# Density and volume per atom of crystals of space group P4/nmm that contain selenium

This table holds calculated values of density and volume per atom for 10 crystals of space group P4/nmm that contain selenium. The calculations used PBE and were run in VASP. Unlike the other columns, the mean atomic mass comes from the formula and not from the calculations.

```
crystal	density (g/cm³)	mean atomic mass (u)	volume per atom (Å³)
Pt2Se	13.71	156.38	18.9
GdSeO	7.08	84.07	19.7
EuAgSeF	7.25	89.45	20.5
SiSnSeS2	4.39	57.98	21.9
PtSe2	8.46	117.67	23.1
Sn3Se2	6.27	102.81	27.2
Sn4Se3	6.03	101.68	28.0
Sn2Se	6.25	105.46	28.0
Se	4.25	78.97	30.9
Cs2NdSe	3.01	122.26	67.5
```

As the volume per atom grows, the density tends to fall, though not in every case. PtSe2 and GdSeO go against this tendency. PtSe2 has the larger volume per atom (23.1 Å³ against 19.7 Å³), yet its density, 8.46 g/cm³, is higher than that of GdSeO, 7.08 g/cm³.

PtSe2 is denser than GdSeO although its volume per atom is larger. The reason is that its atoms are heavier on average: 117.67 u against 84.07 u. Sn3Se2 and SiSnSeS2 do not follow the tendency either. Sn3Se2 reaches the larger volume per atom of the two (27.2 Å³ against 21.9 Å³), yet its density (6.27 g/cm³) is higher than that of SiSnSeS2 (4.39 g/cm³). The atoms of Sn3Se2 take up more room than those of SiSnSeS2, yet Sn3Se2 has the higher density. This follows from its higher mean atomic mass, 102.81 u compared with 57.98 u.